Calculated density, net spin moment per atom and formation energy of crystals of space group Amm2

For 8 crystals of space group Amm2, density, net spin moment per atom and formation energy were calculated with the unnamed plane-wave code at the PBE level, and the results are collected below. Unlike the other columns, the mean atomic mass comes from the formula and not from the calculations. Whether each of these crystals can actually be made is not shown by such calculations. Some of them exist only on paper.

\begin{tabular}{lrrrr}
\hline
crystal & mean atomic mass (u) & density (g/cm³) & net moment per atom (μB) & formation energy (eV/atom) \\
\hline
ZrFe2WO8 & 42.9 & 5.07 & 0.8 & -1.886 \\
Ti3Co2NiGe3 & 59.8 & 7.16 & 0.1 & -0.608 \\
RbK3Ni2O4 & 38.4 & 2.97 & 0.4 & -1.153 \\
Fe2WB3 & 54.7 & 10.09 & 0.5 & -0.314 \\
TiCrMo2B4 & 41.9 & 7.04 & 0.1 & -0.641 \\
Fe7Co5NiPt & 67.1 & 9.30 & 2.1 & -0.028 \\
Fe2CoPt & 91.4 & 11.90 & 1.9 & -0.087 \\
ZrTiCr2Fe2 & 59.1 & 7.13 & 0.3 & -0.166 \\
\hline
\end{tabular}

At 11.90 g/cm³, the density of Fe2CoPt is the highest in the set, while RbK3Ni2O4 comes lowest with 2.97 g/cm³. With some exceptions, the crystals whose density is higher also show a higher mean atomic mass. The trend does not hold for Fe2WB3 and Ti3Co2NiGe3. Although Fe2WB3 has the higher density (10.09 g/cm³ against 7.16 g/cm³), its mean atomic mass is lower: 54.7 u against 59.8 u. For Ti3Co2NiGe3 the atoms are heavier than for Fe2WB3, yet the density is lower. The reason is the larger volume per atom of Ti3Co2NiGe3, 13.9 Å³ against 9.0 Å³, as density equals mean atomic mass over volume per atom. Averaged over the 3 crystals that contain cobalt, the density is 9.45 g/cm³, compared with 6.46 g/cm³ for all others.